This table holds calculated distance to the site's neighbours, substitution energy and change in volume per atom for 15 point defects in crystals that contain silicon. The method was PBEsol, run in Quantum ESPRESSO.

| crystal | crystal structure | defect | mean distance to neighbours (Å) | substitution energy (eV) | change in volume (%) |
|---|---|---|---|---|---|
| Zn2SiO4 | I-42d | Sb-doped, cell of 28 atoms | 1.98 | 6.21 | 5.14 |
| Ba3SrSi8 | R32 | Zn-doped, cell of 24 atoms | 2.44 | 0.17 | 0.34 |
| SrSi2 | P4_332 | Sb-doped, cell of 24 atoms | 2.66 | 0.41 | 3.20 |
| Si5GeN8 | Pm | Ga-doped, cell of 28 atoms | 1.86 | 3.76 | 2.28 |
| CoMoSi | half-Heusler | V-doped, cell of 24 atoms | 2.34 | −1.11 | −0.85 |
| SiO2 | P3_121 | N-doped, cell of 27 atoms | 1.70 | 5.28 | 0.84 |
| Cu2HgSiTe4 | I-42m | B-doped, cell of 32 atoms | 2.31 | 1.03 | −2.37 |
| La2FeCoSi2 | P-4m2 | Au-doped, cell of 24 atoms | 2.49 | 0.71 | 1.58 |
| HfSiS | P4/nmm | Ti-doped, −1% biaxial strain in the (001) plane, cell of 24 atoms | 2.65 | 0.53 | −0.65 |
| La2MnCoSi2 | P-4m2 | Y-doped, cell of 24 atoms | 2.95 | −0.16 | −1.33 |
| Si3GeC4 | P3m1 | As-doped, cell of 32 atoms | 2.24 | 3.58 | 4.70 |
| Si3GeO8 | Cmmm | F-doped, cell of 24 atoms | 2.00 | 2.70 | 3.60 |
| WSi2 | I4/mmm | Ti-doped, cell of 27 atoms | 2.61 | −0.43 | 0.29 |
| Ti5Si3 | P6_3/mcm | Ga-doped, cell of 32 atoms | 2.72 | 0.95 | 0.52 |
| Pd6Si2Ge | P-62m | As-doped, cell of 27 atoms | 2.65 | 0.81 | 0.94 |

The highest substitution energy belongs to Sb-doped Zn2SiO4, with 6.21 eV. The lowest substitution energy belongs to V-doped CoMoSi, with −1.11 eV. On the whole, a crystal with a higher substitution energy has a smaller distance to the site's neighbours. This is a tendency, not a law. Ga-doped Ti5Si3 and V-doped CoMoSi break the pattern. With 0.95 eV against −1.11 eV, Ga-doped Ti5Si3 has the higher substitution energy. Its distance to the site's neighbours of 2.72 Å is larger than the 2.34 Å of V-doped CoMoSi. 3 crystals in the table contain oxygen. Their mean substitution energy is 4.73 eV. The rest average 0.85 eV. Each defect carries no charge. The energies assume atoms are exchanged with the pure elements.